Below are 17 films with (0001) faces with their density of states near the Fermi level and work function. Each value was calculated in GPAW 26.7.0 with PBE.

```
crystal	crystal structure	film	DOS within 0.2 eV of the Fermi level (states/eV per atom)	work function (eV)
Al3Ni2(0001)	P-3m1	19.7 Å	0.262	4.239
NbAlC2(0001)	–	9 Å, Al at the surface	0.275	4.958
Ag(0001)	–	14 Å, Ag at the surface	0.306	4.422
Mg2AlAu(0001)	–	8 Å, Al at the surface	0.308	4.156
TaNbC2(0001)	–	9 Å, Ta at the surface	0.382	3.632
Li3Al2(0001)	R-3m	18.8 Å	0.387	4.227
NiRe3(0001)	–	9 Å, Ni at the surface	0.625	5.322
Pb(0001)	–	15 Å, Pb at the surface	0.701	3.779
TaGe2(0001)	P6_222	11.3 Å	0.707	4.352
Ti2Ag(0001)	–	14 Å, Ag at the surface	1.019	3.760
RhRu(0001)	–	9 Å, Rh at the surface	1.258	5.092
Zr(0001)	hcp	12.9 Å	1.282	4.216
CrW4(0001)	R-3m	4.5 Å	1.293	3.866
TaCo3(0001)	R-3m	16.7 Å	1.304	4.995
Rh3Mo(0001)	P6_3/mmc	4.4 Å	1.398	5.003
Ti2Nb(0001)	–	14 Å, Nb at the surface	1.717	4.746
Ti(0001)	hcp	9.2 Å	1.766	4.401
```

Knowing the work function of a crystal here does not help predict its density of states near the Fermi level. Mg2AlAu(0001) and Zr(0001) have nearly the same work function (4.156 eV and 4.216 eV). Their density of states near the Fermi level differs clearly: 0.308 states/eV per atom against 1.282 states/eV per atom. The work function is largest for NiRe3(0001) and smallest for TaNbC2(0001). The values are 5.322 eV and 3.632 eV.